### Crystals of three elements and their densities of states near the Fermi level

Here are 10 crystals of three elements. The columns show densities of states near the Fermi level. These are calculated values. The method is PBEsol+D3(BJ), and the program is GPAW 26.7.0. Before these calculations, the structures were relaxed. The method for that step was PBEsol. The mean atomic mass comes straight from the chemical formula. It is not part of the calculations.

\begin{tabular}{lrrr}
\hline
crystal & structure & mean atomic mass (u) & DOS within 0.2 eV of the Fermi level (states/eV per atom) \\
\hline
SnPbAs2 & R3m & 118.9 & 0.48 \\
AuBiS2 & P3m1 & 117.5 & 0.26 \\
In3Sb2As & P-3m1 & 110.5 & 0.54 \\
GaCuTe2 & I4\_1/amd & 97.1 & 0.52 \\
SiPbAs2 & R3m & 96.3 & 0.45 \\
InAgSe2 & P4/nmm & 95.2 & 0.29 \\
Ga3Sb2P & P3m1 & 80.6 & 0.05 \\
Ga2PN & P3m1 & 46.1 & 0.08 \\
MgGaN & P4/nmm & 36.0 & 0.08 \\
MgBC & P-6m2 & 15.7 & 0.17 \\
\hline
\end{tabular}

There is a trend here. Where the mean atomic mass is higher, the density of states near the Fermi level is mostly higher as well. Not every pair fits. Ga3Sb2P has the higher mean atomic mass, 80.6 u compared with 15.7 u for MgBC. Its density of states near the Fermi level, 0.05 states/eV per atom, is lower than the 0.17 states/eV per atom of MgBC. The same kind of exception appears with SnPbAs2 and In3Sb2As. SnPbAs2 has the higher mean atomic mass of the two. It has 118.9 u, and In3Sb2As has 110.5 u. The density of states near the Fermi level of SnPbAs2 is nonetheless lower. SnPbAs2 has 0.48 states/eV per atom, and In3Sb2As has 0.54 states/eV per atom. Group the crystals by whether they contain arsenic. The 3 that do average 0.49 states/eV per atom in density of states near the Fermi level. The others average 0.21 states/eV per atom. GaCuTe2 and InAgSe2 have nearly the same mean atomic mass: 97.1 u and 95.2 u. Their density of states near the Fermi level differs clearly: 0.52 states/eV per atom and 0.29 states/eV per atom.